## Effective electron mass and band gap of crystals that contain zinc

The table below lists the effective electron mass and band gap of 10 crystals that contain zinc, calculated with PBE in CP2K. Before the calculations, each structure was relaxed using PBEsol. The mean atomic mass column is derived from the formula of each crystal, not calculated. Calculations of this kind do not show whether all of these crystals can be made. Some of them exist only on paper.

| crystal | structure | electron mass (mₑ) | mean atomic mass (u) | band gap (eV) |
|---|---|---|---|---|
| ZnCd6Te6S | Cm | 0.07 | 109.8 | 0.7 |
| K8ZnHgAs2P2 | Pm | 0.27 | 56.5 | 0.9 |
| MgZn5Te6 | R3 | 0.10 | 93.1 | 1.3 |
| ZnCdSiTe4 | Aem2 | 0.69 | 102.3 | 1.4 |
| Zn2AlIn3O8 | R-3m | 0.22 | 45.0 | 1.7 |
| Sc4ZnCdSe8 | C2 | 1.32 | 70.7 | 1.9 |
| Sc2Zn2AlInO8 | Cm | 0.29 | 35.0 | 2.1 |
| Mg4ZnCdO6 | C2/m | 0.28 | 30.9 | 2.2 |
| MgZnGe2O6 | R3 | 0.28 | 33.1 | 2.9 |
| LiZnPO4 | I-4 | 0.53 | 23.9 | 4.3 |

The band gap is largest for LiZnPO4 and smallest for ZnCd6Te6S, at 4.3 eV and 0.7 eV respectively. Crystals with a larger band gap tend to have a lower mean atomic mass.

An exception: ZnCdSiTe4 has a larger band gap than K8ZnHgAs2P2 (1.4 eV and 0.9 eV), but the mean atomic mass of ZnCdSiTe4, 102.3 u, is higher than that of K8ZnHgAs2P2, 56.5 u. Of the crystals in the table, 5 contain oxygen. Their mean band gap is 2.6 eV, against 1.2 eV for the others.